For 13 crystals of two elements, the Fermi velocity and mean nearest-neighbour distance were calculated with r2SCAN using VASP, and the results are given below. The mean atomic mass required no calculation. It was determined from the formula of each crystal.

<table>
<tr><th>crystal</th><th>structure</th><th>mean atomic mass (u)</th><th>mean Fermi velocity (×10⁵ m/s)</th><th>mean nearest-neighbour distance (Å)</th></tr>
<tr><td>HfPd2</td><td>I4/mmm</td><td>130.4</td><td>4.388</td><td>2.78</td></tr>
<tr><td>TiRh3</td><td>Cu3Au type</td><td>89.1</td><td>4.317</td><td>2.71</td></tr>
<tr><td>TaZn3</td><td>Cu3Au type</td><td>94.3</td><td>6.157</td><td>2.75</td></tr>
<tr><td>MnFe3</td><td>C2/m</td><td>55.6</td><td>2.835</td><td>2.42</td></tr>
<tr><td>LiW</td><td>Pmma</td><td>95.4</td><td>4.705</td><td>2.55</td></tr>
<tr><td>PdBi</td><td>rock salt</td><td>157.7</td><td>11.084</td><td>2.84</td></tr>
<tr><td>PtO2</td><td>fluorite</td><td>75.7</td><td>5.040</td><td>2.17</td></tr>
<tr><td>AlW</td><td>Cmme</td><td>105.4</td><td>4.879</td><td>2.67</td></tr>
<tr><td>CoSi</td><td>Pmmn</td><td>43.5</td><td>4.230</td><td>2.33</td></tr>
<tr><td>PtSb</td><td>zinc blende</td><td>158.4</td><td>8.413</td><td>2.58</td></tr>
<tr><td>TlAs2</td><td>P6/mmm</td><td>118.1</td><td>10.124</td><td>2.99</td></tr>
<tr><td>Hf2Pd</td><td>antifluorite</td><td>154.5</td><td>2.927</td><td>2.78</td></tr>
<tr><td>Al2W</td><td>antifluorite</td><td>79.3</td><td>4.197</td><td>2.63</td></tr>
</table>

As a tendency, the mean nearest-neighbour distance was larger for crystals with a higher mean atomic mass. One exception was PtSb: its mean atomic mass was higher than that of TaZn3 (158.4 u against 94.3 u), yet its mean nearest-neighbour distance was smaller (2.58 Å against 2.75 Å). Of all entries, the mean nearest-neighbour distance of TlAs2 was largest (2.99 Å), and that of PtO2 was smallest (2.17 Å).